Results for copper interstitials: calculated maximum gap near the Fermi level and maximum shift of a host atom

Calculations with r2SCAN in VASP provided the maximum gap near the Fermi level and maximum shift of a host atom of 17 copper interstitials, which are presented in the following table.

```
crystal    crystal structure                             defect  max. gap near the Fermi level (eV)  max. shift of a host atom (Å)
RbH                rock salt  Cu interstitial, cell of 33 atoms                                2.03                           0.90
CaZnF4                I4_1/a  Cu interstitial, cell of 25 atoms                                1.41                           0.86
Ca2PbO4                 Pbam  Cu interstitial, cell of 29 atoms                                0.62                           0.74
Ca3PI3                I4_132  Cu interstitial, cell of 29 atoms                                1.97                           0.37
GaInCu2O4              P-3m1  Cu interstitial, cell of 33 atoms                                0.47                           0.35
PbS                rock salt  Cu interstitial, cell of 33 atoms                                0.57                           0.31
CsMgCl3             P6_3/mmc  Cu interstitial, cell of 31 atoms                                2.16                           0.30
NaSbTe2                 R-3m  Cu interstitial, cell of 29 atoms                                0.84                           0.29
CaBr2               P4_2/mnm  Cu interstitial, cell of 25 atoms                                1.46                           0.26
MgSe               rock salt  Cu interstitial, cell of 33 atoms                                2.35                           0.26
GaCuS2                 I-42d  Cu interstitial, cell of 33 atoms                                1.05                           0.20
Ga6SbAs5                P31m  Cu interstitial, cell of 37 atoms                                0.40                           0.15
Ga2BiSe4              P4/nnc  Cu interstitial, cell of 29 atoms                                1.17                           0.15
ZnCd3SeS3                R3m  Cu interstitial, cell of 33 atoms                                1.17                           0.13
SiC                   P6_3mc  Cu interstitial, cell of 33 atoms                                2.41                           0.11
B4AsP3                  Amm2  Cu interstitial, cell of 33 atoms                                1.26                           0.11
ZnGeP2                 I-42d  Cu interstitial, cell of 33 atoms                                0.93                           0.09
```

The Cu interstitial in SiC shows the largest maximum gap near the Fermi level in the set, 2.41 eV, while the smallest maximum gap near the Fermi level, 0.40 eV, is found for the Cu interstitial in Ga6SbAs5. Taken across the table, maximum shift of a host atom and maximum gap near the Fermi level vary without any evident pattern between them.